The volume per atom and density in the following table were computed in VASP 6.6.1 with PBE, for 9 crystals of two elements. Unlike the other columns, the mean atomic mass was not calculated but taken from the formula. Measured volumes are usually slightly smaller than those from PBE, so the calculated densities tend to be slightly low.

```
crystal,volume per atom (Å³),density (g/cm³),mean atomic mass (u)
Re2B (Pnnm),12.49,16.98,127.7
HfTa (rock salt),22.54,13.24,179.7
Mo3Pb (Cu3Au type),17.48,11.76,123.8
PbO (WC type),18.16,10.21,111.6
NaHf2 (I4/mmm),25.18,8.35,126.7
YS (rock salt),21.10,4.76,60.5
Sr2C (rutile),30.31,3.42,62.4
SiP2 (Pa-3),15.77,3.16,30.0
Al3H (Cu3Au type),14.83,2.29,20.5
```

The mean atomic mass does not follow the volume per atom in any obvious pattern here. The volume per atom ranges from 12.49 Å³ for Re2B to 30.31 Å³ for Sr2C.